## Calculated basal-plane Drude plasma energy, minimum optical phonon frequency and c-axis phonon-limited resistivity at 300 K of crystals of space group P4/mmm that contain indium

Take 7 crystals of space group P4/mmm that contain indium. Their basal-plane Drude plasma energy, minimum optical phonon frequency and c-axis phonon-limited resistivity at 300 K, as listed below, were obtained from PBEsol calculations in the unnamed code.

| crystal | basal-plane Drude plasma energy (eV) | min. optical phonon at Γ (cm⁻¹) | c-axis phonon-limited resistivity at 300 K (μΩ cm) |
|---|---|---|---|
| In4NiCu | 7.6 | 74.5 | 5.52 |
| In4NiAu | 7.2 | 76.0 | 7.27 |
| InNi2Au | 3.2 | 101.4 | 8.34 |
| In4AgAu | 7.5 | 54.0 | 8.52 |
| In2Ir | 4.9 | 88.8 | 8.57 |
| In4NiAg | 7.2 | 73.8 | 8.76 |
| Zr2TiIn | 4.4 | 89.2 | 59.53 |

The minimum optical phonon frequency and the basal-plane Drude plasma energy tend to go opposite ways. A higher minimum optical phonon frequency usually comes with a lower basal-plane Drude plasma energy. There can be exceptions. In4NiCu and In4AgAu break the pattern. The minimum optical phonon frequency of In4NiCu is higher: 74.5 cm⁻¹ against 54.0 cm⁻¹. But its basal-plane Drude plasma energy is higher: 7.6 eV against 7.5 eV. In the series In4NiCu 74.5 cm⁻¹, In4NiAg 73.8 cm⁻¹, In4NiAu 76.0 cm⁻¹, one element is swapped for the next one down its group. The minimum optical phonon frequency does not change in a single direction.